### Surface energy and mean nearest-neighbour distance across films with (10-10) faces that contain molybdenum, computed values

For 11 films with (10-10) faces that contain molybdenum we computed the surface energy and mean nearest-neighbour distance with MACE-MPA-0 in MACE 0.3.16, and the results are collected in the table.

```
crystal          crystal structure    film  surface energy (J/m²)  mean nearest-neighbour distance (Å)
W2Mo(10-10)                  P-3m1  15.4 Å                   3.64                               2.6922
WMo2(10-10)              CdI2 type  15.3 Å                   3.11                               2.6719
NbMo2(10-10)                 P-3m1  11.6 Å                   2.98                               2.6522
WMoC2(10-10)                 P-3m1   7.6 Å                   2.79                               2.1561
IrMo(10-10)                   R-3m   5.5 Å                   2.48                               2.6440
Mo3P2C(10-10)                  R32   9.4 Å                   2.07                               2.2414
Ti3Al2Mo(10-10)              P-3m1  11.6 Å                   1.98                               2.6720
Al5Mo(10-10)                P6_322   4.2 Å                   1.84                               2.5747
MoN(10-10)                P6_3/mmc   7.4 Å                   1.71                               2.1159
MoP(10-10)               NiAs type  11.1 Å                   1.64                               2.4026
TiMoN2(10-10)                P-3m1  12.3 Å                   1.10                               2.0851
```

Sorted from the largest mean nearest-neighbour distance to the smallest mean nearest-neighbour distance, the list starts with W2Mo(10-10) at 2.6922 Å and ends with TiMoN2(10-10) at 2.0851 Å. Crystals with a larger mean nearest-neighbour distance tend to have a higher surface energy as well, though this is not a strict rule. Compare Ti3Al2Mo(10-10) with WMoC2(10-10). Although Ti3Al2Mo(10-10) has a larger mean nearest-neighbour distance (2.6720 Å versus 2.1561 Å), its surface energy is lower (1.98 J/m² versus 2.79 J/m²). W2Mo(10-10) and Ti3Al2Mo(10-10) have almost the same mean nearest-neighbour distance, 2.6922 Å and 2.6720 Å, but their surface energy differs clearly, 3.64 J/m² against 1.98 J/m².